# Calculated volume per atom and longitudinal speed of sound of crystals of space group Pm

Each row gives one of 15 crystals of space group Pm. The columns hold the volume per atom and longitudinal speed of sound, as calculated with MACE-MPA-0 in MACE 0.3.16.

| crystal | volume per atom (Å³) | longitudinal speed of sound (km/s) |
|---|---|---|
| Mg5ZnTeSe3S2 | 26.432 | 4.7 |
| Cd2GeSnAsP3 | 25.906 | 3.9 |
| Ga7InAs8 | 24.475 | 4.4 |
| Zr3TaSi4 | 16.990 | 6.6 |
| Zr2HfNiSi4 | 16.314 | 5.4 |
| NiPt7Si5Ge3 | 15.453 | 4.6 |
| Pd4Si3Ge | 15.101 | 5.1 |
| NiPd3Si2Ge2 | 14.884 | 5.0 |
| NiPtSiGe | 14.464 | 4.8 |
| TaNb2SbO10 | 14.448 | 6.8 |
| NiPtIr2Si4 | 14.154 | 5.2 |
| Ta4NbMo3C4 | 13.324 | 5.9 |
| Ni6Pd2Si7Ge | 12.957 | 6.0 |
| SiGePb2O8 | 11.664 | 5.8 |
| MnCo2NiB4 | 7.894 | 7.5 |

Mg5ZnTeSe3S2 has the largest volume per atom in the table, at 26.432 Å³. MnCo2NiB4 has the smallest, at 7.894 Å³. The longitudinal speed of sound tends to fall as the volume per atom rises. Some crystals do not follow this. Compare Zr3TaSi4 with NiPtSiGe. The volume per atom of Zr3TaSi4 is larger, at 16.990 Å³ versus 14.464 Å³. Its longitudinal speed of sound, at 6.6 km/s versus 4.8 km/s, is higher all the same. Likewise, TaNb2SbO10 has a larger volume per atom than SiGePb2O8, at 14.448 Å³ compared with 11.664 Å³. Its longitudinal speed of sound of 6.8 km/s is nevertheless higher than the 5.8 km/s of SiGePb2O8.